The table below lists electron affinity, ionisation energy and band gap for 18 films with (11-20) faces, all calculated at the HSE06@PBE level with GPAW. Before these calculations, all structures were relaxed with PBEsol.

\begin{tabular}{lrrrrr}
\hline
crystal & crystal structure & film & electron affinity (eV) & ionisation energy (eV) & band gap (eV) \\
\hline
Na4HgP2(11-20) & R-3m & 7.5 Å & 2.8 & 3.940 & 1.12 \\
La2O3(11-20) & P-3m1 & 7.8 Å & 1.0 & 5.060 & 4.07 \\
ZnS(11-20) & wurtzite & 5.7 Å & 3.0 & 7.037 & 3.99 \\
Ge2TeS(11-20) & R3m & 6.0 Å & 4.0 & 5.011 & 1.02 \\
KLuF4(11-20) & R-3m & 7.7 Å & 1.0 & 9.888 & 8.84 \\
GaInO3(11-20) & R3c & 10.5 Å & 5.3 & 8.309 & 2.99 \\
MgZn2Te3(11-20) & P3m1 & 6.5 Å & 3.4 & 5.837 & 2.45 \\
AlP(11-20) & wurtzite & 9.6 Å & 3.7 & 6.271 & 2.62 \\
MgO(11-20) & P6\_3/mmc & 10.5 Å & 1.9 & 6.562 & 4.63 \\
BaTlSiH(11-20) & P3m1 & 4.5 Å & 3.1 & 3.735 & 0.63 \\
K4ZnP2(11-20) & R-3m & 5.6 Å & 1.4 & 2.471 & 1.11 \\
Zn2SeS(11-20) & P3m1 & 3.9 Å & 2.9 & 6.905 & 4.02 \\
InTlS2(11-20) & R-3m & 5.8 Å & 3.7 & 5.315 & 1.60 \\
ZnHgSeS(11-20) & R3m & 4.1 Å & 3.7 & 6.348 & 2.66 \\
CdTe(11-20) & wurtzite & 13.8 Å & 3.7 & 5.735 & 2.07 \\
Al2InAs3(11-20) & P3m1 & 8.2 Å & 3.8 & 5.602 & 1.76 \\
KBiS2(11-20) & R-3m & 12.3 Å & 2.4 & 4.928 & 2.51 \\
AlIn2As3(11-20) & P3m1 & 4.2 Å & 3.4 & 5.632 & 2.28 \\
\hline
\end{tabular}

Among these crystals, KLuF4(11-20) has the largest band gap (8.84 eV) and BaTlSiH(11-20) the smallest (0.63 eV). Crystals with a larger band gap mostly have a higher ionisation energy as well, though not in every case. Against this trend, La2O3(11-20) has a larger band gap than MgZn2Te3(11-20) (4.07 eV and 2.45 eV), but its ionisation energy of 5.060 eV is lower than the 5.837 eV of MgZn2Te3(11-20).